Films that contain phosphorus: ionisation energy, minimum direct gap and electron affinity

The table lists ionisation energy, minimum direct gap and electron affinity for 17 films that contain phosphorus. All values were calculated with r2SCAN in VASP 6.6.1. Prior to these calculations, all structures had been relaxed with PBE.

```
crystal            crystal structure                   film  ionisation energy (eV)  minimum direct gap (eV)  electron affinity (eV)
K3P(10-11)                  P6_3/mmc                  8.9 Å                    2.05                     0.19                   1.867
Li2AgP(0001)                P6_3/mmc                  7.7 Å                    2.10                     0.48                   1.807
Pb2PF(11-20)                    R-3m                  8.3 Å                    4.16                     0.66                   3.506
BaZnPF(100)                   P4/nmm                  4.2 Å                    4.21                     1.53                   2.679
In2SbP(110)                        –  9 Å, P at the surface                    5.08                     0.66                   4.413
In5As4P(100)                   I-4m2                  6.5 Å                    5.17                     1.12                   4.394
AlIn2As2P(010)                    Cm                  6.3 Å                    5.43                     1.22                   4.574
In5As2P3(11-20)                  R3m                  4.3 Å                    5.51                     2.02                   3.495
Ga5As4P(11-20)                   R3m                  4.0 Å                    5.55                     2.10                   3.662
AlInAsP(11-20)                   R3m                  8.2 Å                    5.56                     1.84                   3.918
Al3GaAs3P(11-20)                 R3m                 10.0 Å                    5.60                     1.52                   4.436
GaP(110)                 zinc blende                  5.8 Å                    5.65                     1.13                   4.921
Al4Ga2As3P3(100)                   –  8 Å, P at the surface                    5.68                     1.92                   4.148
AlGa2InP4(010)                    Cm                  9.9 Å                    5.69                     2.02                   3.882
Al2GaP3(010)                    Imm2                 17.5 Å                    5.80                     1.98                   4.302
Al4AsP3(11-20)                   R3m                  9.8 Å                    5.84                     1.46                   4.598
AlGa2In2P5(11-20)                R3m                  4.0 Å                    5.87                     2.35                   3.635
```

The largest minimum direct gap is found for AlGa2In2P5(11-20) (2.35 eV), the smallest for K3P(10-11) (0.19 eV). A tendency is seen: as the minimum direct gap rises, the ionisation energy mostly rises with it. Compare Ga5As4P(11-20) (minimum direct gap 2.10 eV, ionisation energy 5.55 eV) with Al4AsP3(11-20) (minimum direct gap 1.46 eV, ionisation energy 5.84 eV). Ga5As4P(11-20) has the larger minimum direct gap, yet the lower ionisation energy.